**Properties of chlorine-doped crystals that contain selenium: change in volume per atom, distance to the site's neighbours and substitution energy**

The table lists the change in volume per atom, distance to the site's neighbours and substitution energy of 7 chlorine-doped crystals that contain selenium, as calculated with rVV10 in the unnamed code.

```
crystal      crystal structure                                                                defect  change in volume (%)  mean distance to neighbours (Å)  substitution energy (eV)
TaSn2Se4S2                P3m1                                            Cl-doped, cell of 36 atoms                 1.132                             2.86                      −0.8
GeSb2Te3Se                 R3m  Cl-doped, −1.5% biaxial strain in the (0001) plane, cell of 28 atoms                 0.970                             2.97                      −0.4
Pt5Te2Se8                 C2/m                                            Cl-doped, cell of 30 atoms                 0.191                             2.69                       0.1
NbSe2                 P6_3/mmc                                            Cl-doped, cell of 24 atoms                −0.228                             2.64                      −1.2
Zr2Hf3Se7S3               P3m1                                            Cl-doped, cell of 45 atoms                 0.054                             2.76                       0.0
Bi4Se3                    R-3m                                            Cl-doped, cell of 28 atoms                 0.377                             3.00                      −0.4
NbWSe4                   P-6m2                                            Cl-doped, cell of 24 atoms                −0.585                             2.61                      −1.3
```

The distance to the site's neighbours is largest for Cl-doped Bi4Se3 and smallest for Cl-doped NbWSe4, with values of 3.00 Å and 2.61 Å respectively. Where the change in volume per atom is larger, the distance to the site's neighbours is usually larger too. Not all crystals follow this pattern. For Cl-doped TaSn2Se4S2, the change in volume per atom is 1.132 % and thus larger than the 0.377 % of Cl-doped Bi4Se3, while the distance to the site's neighbours of Cl-doped TaSn2Se4S2 (2.86 Å) is smaller than that of Cl-doped Bi4Se3 (3.00 Å).

Neutral defects are assumed throughout, with energies for atoms exchanged with the pure elements.